Elastic constant C11, bulk modulus, Poisson's ratio and longitudinal speed of sound for a set of crystals of three elements

We calculated elastic constant C11, bulk modulus, Poisson's ratio and longitudinal speed of sound for 19 crystals of three elements with PET-MAD-S 1.6. UPET was used for all runs. The results are listed below.

| crystal | structure | C11 (GPa) | bulk modulus (GPa) | Poisson's ratio | longitudinal speed of sound (km/s) |
|---|---|---|---|---|---|
| Rb2PtI6 | Fm-3m | 17 | 11 | 0.2615 | 1.9 |
| KClF2 | R-3m | 30 | 28 | 0.3616 | 3.8 |
| Cs3RbBr4 | Im-3m | 31 | 14 | 0.2154 | 2.5 |
| CdSnBi2 | I-42d | 49 | 38 | 0.3308 | 2.8 |
| BaAsH | R3m | 61 | 33 | 0.2562 | 3.6 |
| ZnCdTe2 | R3m | 68 | 42 | 0.3087 | 3.4 |
| GaCuSe2 | I-42d | 87 | 64 | 0.3094 | 4.3 |
| Sr3BiN | Pm-3m | 94 | 45 | 0.1818 | 4.1 |
| BaSrF4 | P4/mmm | 106 | 66 | 0.2892 | 4.8 |
| BaAlGe | P-6m2 | 108 | 51 | 0.2129 | 4.6 |
| AlInSe3 | R32 | 119 | 74 | 0.3338 | 4.5 |
| BeHgS2 | P-4m2 | 123 | 75 | 0.3097 | 4.5 |
| ThCu2Ge2 | P4/nmm | 165 | 112 | 0.3505 | 4.1 |
| Si3Pb3N8 | R3 | 200 | 145 | 0.3557 | 5.3 |
| HfTiAl4 | F-43m | 245 | 110 | 0.1634 | 6.5 |
| GaB3P4 | P-43m | 256 | 141 | 0.1857 | 9.2 |
| Zr5C2N3 | R-3m | 414 | 216 | 0.2139 | 7.8 |
| TaMoC2 | P-6 | 431 | 285 | 0.2938 | 6.6 |
| ZrNF | half-Heusler | 433 | 215 | 0.3729 | 7.0 |

The Poisson's ratio ranges from 0.1634 for HfTiAl4 to 0.3729 for ZrNF. No clear link between the Poisson's ratio and the longitudinal speed of sound is seen here. BaAlGe and Zr5C2N3 have nearly the same Poisson's ratio, 0.2129 and 0.2139. Their longitudinal speeds of sound differ clearly: 4.6 km/s against 7.8 km/s. Mean Poisson's ratio: 0.3412 for the 3 crystals that contain fluorine, 0.2677 for the rest.